The numbers below are calculated, not measured: formation energy, volume per atom and density for 12 crystals that contain palladium, obtained with PBE in VASP. Only the mean atomic mass is not a result of the calculations, since it is just the formula weight divided by the number of atoms.

```
crystal	formation energy (eV/atom)	mean atomic mass (u)	volume per atom (Å³)	density (g/cm³)
PdPtGe2 (P2_1/c)	-0.4616	111.69	16.75	11.1
NiPd (P-6m2)	0.0858	82.56	13.36	10.3
Ga3Pd5 (Pbam)	-0.6208	92.66	15.04	10.2
In2Au4Pd3Sb3 (P3m1)	-0.0210	141.84	23.67	10.0
Cu3Pd (P4/mmm)	-0.1036	74.26	12.89	9.6
YTlPdO4 (I4mm)	-1.4650	66.24	13.47	8.2
SrPd2As2 (P4/mmm)	-0.7467	90.06	20.74	7.2
CoPdSi2 (P4mm)	-0.4222	55.38	12.89	7.1
CoPdRu2Si8 (R-3m)	-0.3058	49.35	14.83	5.5
YAlPdO4 (I4mm)	-2.0176	40.90	12.79	5.3
Li2Pd3SN8 (R-3m)	0.8157	34.09	10.83	5.2
Na2PdO6 (R-3)	-0.5920	27.60	11.87	3.9
```

Volume per atom and mean atomic mass broadly move in the same direction in this set: a larger volume per atom tends to come with a higher mean atomic mass. For CoPdRu2Si8 and Cu3Pd, the volume per atom is 14.83 Å³ and 12.89 Å³, and the mean atomic mass is 49.35 u and 74.26 u. Here the crystal with the larger volume per atom has the lower mean atomic mass, against the tendency. Of all the entries, Li2Pd3SN8 has the smallest volume per atom (10.83 Å³), while In2Au4Pd3Sb3 has the largest (23.67 Å³).